The table covers 8 crystals that contain tin. Its columns give the elastic constant C11, Young's modulus, band gap and density of states near the Fermi level, computed with vdW-DF-cx in SIESTA.

| crystal | structure | C11 (GPa) | Young's modulus (GPa) | band gap (eV) | DOS within 0.2 eV of the Fermi level (states/eV per atom) |
|---|---|---|---|---|---|
| SnO2 | fluorite | 466 | 158.9 | 0.000 | 0.02 |
| Ni2AgSn | Heusler | 160 | 100.5 | 0.000 | 0.59 |
| LiMgPtSn | F-43m | 115 | 109.5 | 0.000 | 0.27 |
| LiMgPdSn | F-43m | 99 | 98.6 | 0.000 | 0.27 |
| Mg2Sn | antifluorite | 78 | 72.3 | 0.000 | 0.06 |
| LiMgAuSn | F-43m | 72 | 48.8 | 0.000 | 0.18 |
| SnTe2 | R-3m | 61 | 25.6 | 0.000 | 0.74 |
| GeSnPb2 | P-4m2 | 59 | 38.9 | 0.000 | 0.21 |

Crystals with a higher elastic constant C11 tend to have a higher Young's modulus as well. The rule is not strict. Ni2AgSn and LiMgPtSn break the pattern. With 160 GPa against 115 GPa, Ni2AgSn has the higher elastic constant C11. Its Young's modulus of 100.5 GPa is lower than the 109.5 GPa of LiMgPtSn. Of all the crystals here, SnO2 has the highest Young's modulus: 158.9 GPa. At the other end sits SnTe2, with 25.6 GPa.